### The maximum atomic spin moment and volume per atom of crystals that contain aluminium

For 10 crystals that contain aluminium, the following table gives the maximum atomic spin moment and volume per atom as calculated with PBE in VASP 6.6.1. We did not calculate the mean atomic mass. It is simply worked out from the chemical formula.

| crystal | structure | max. spin moment of an atom (μB) | volume per atom (Å³) | mean atomic mass (u) |
|---|---|---|---|---|
| ZrCr6AlSn5 | P-6m2 | 0.00 | 16.7 | 78.75 |
| Y2Al6CoSi4 | R-3m | 0.00 | 18.9 | 39.31 |
| La2AlNiO6 | R-3 | 0.80 | 11.4 | 45.95 |
| Zr2AlFe3 | P6_3/mmc | 1.56 | 14.9 | 62.83 |
| Nb3AlFe8 | P3m1 | 1.69 | 12.9 | 62.71 |
| ErAlAu | half-Heusler | 2.55 | 24.2 | 130.40 |
| Mn16AlGe12 | Cm | 2.67 | 13.8 | 61.29 |
| La5Mn4Al15Au | I4mm | 3.28 | 20.8 | 60.64 |
| La3MnAl2O9 | P4/mmm | 3.39 | 11.4 | 44.64 |
| La16Mn2Al11 | P-62m | 3.52 | 27.9 | 90.66 |

On average, the maximum atomic spin moment is 3.21 μB for the 4 crystals that contain manganese and 1.10 μB for the rest. Sorting by volume per atom leaves the maximum atomic spin moment scattered without a clear pattern.